Calculations with GPAW 26.7.0 at the LDA level have now been completed for 6 crystals of space group Aem2, and the table gives their band gaps. Relaxation of the structures had been done with PBEsol before this step. Only the mean atomic mass does not come from the calculations, since it follows directly from the formula.

| crystal | mean atomic mass (u) | band gap (eV) |
|---|---|---|
| Ag2SiPbS4 | 72.4 | 0.2 |
| GaInHgSe4 | 100.1 | 0.2 |
| Ag2GePbS4 | 78.0 | 0.0 |
| CuAg2AsSe4 | 83.8 | 0.0 |
| CaZrTiPbO6 | 48.2 | 2.5 |
| ZnCdSiTe4 | 102.3 | 1.3 |

No clear connection between mean atomic mass and band gap appears in these results. Of the crystals listed, 3 contain silver. Their mean band gap is 0.1 eV, while the remaining ones average 1.3 eV.

As is usual for LDA, the band gaps here are likely smaller than measured ones. From calculations of this kind alone, it cannot be said whether every one of these crystals can be made. Some exist only on paper.